### Crystals of space group C2 that contain phosphorus: effective electron mass, formation energy and effective hole mass

The effective electron mass, formation energy and effective hole mass of 15 crystals of space group C2 that contain phosphorus follow. They were calculated with the unnamed code, using r2SCAN.

| crystal | electron mass (mₑ) | formation energy (eV/atom) | hole mass (mₑ) |
|---|---|---|---|
| Zn2Sn2AsP3 | 0.08 | -0.27 | 0.2 |
| Cd2Si2AsP3 | 0.34 | -0.27 | 0.3 |
| Cd2Ge2AsP3 | 0.08 | -0.16 | 0.2 |
| Cd2SiGeAs2P2 | 0.10 | -0.20 | 0.2 |
| Al3Ga2InSb4P2 | 0.11 | -0.32 | 0.2 |
| Mg2Ge2As3P | 0.13 | -0.37 | 0.2 |
| Cd2Sn2AsP3 | 0.05 | -0.18 | 0.1 |
| Al2Ga4P5N | 0.20 | -0.58 | 0.3 |
| Zn2Sn2As3P | 0.04 | -0.27 | 0.1 |
| GaPSe2S2 | 0.80 | -0.45 | 0.8 |
| MgCdSi2As2P2 | 0.42 | -0.36 | 0.3 |
| Ga4Cu2P2SeS3 | 0.16 | -0.62 | 0.4 |
| Cd2Ge2As3P | 0.04 | -0.16 | 0.1 |
| Zn3Si2GeP6 | 0.22 | -0.32 | 0.3 |
| AlGaP2S8 | 0.79 | -0.57 | 0.8 |

The formation energy is not monotonic in Cd2Si2AsP3 -0.27 eV/atom, Cd2Ge2AsP3 -0.16 eV/atom, Cd2Sn2AsP3 -0.18 eV/atom, although only one element changes down the group. In most cases a larger effective hole mass goes with a lower formation energy. This is a tendency, not a law. Compare Cd2Si2AsP3 and Mg2Ge2As3P. The effective hole mass of Cd2Si2AsP3 is larger: 0.3 mₑ against 0.2 mₑ. But its formation energy is higher: -0.27 eV/atom against -0.37 eV/atom. Some of these crystals exist only as calculations. Whether all of them can be made is not shown here.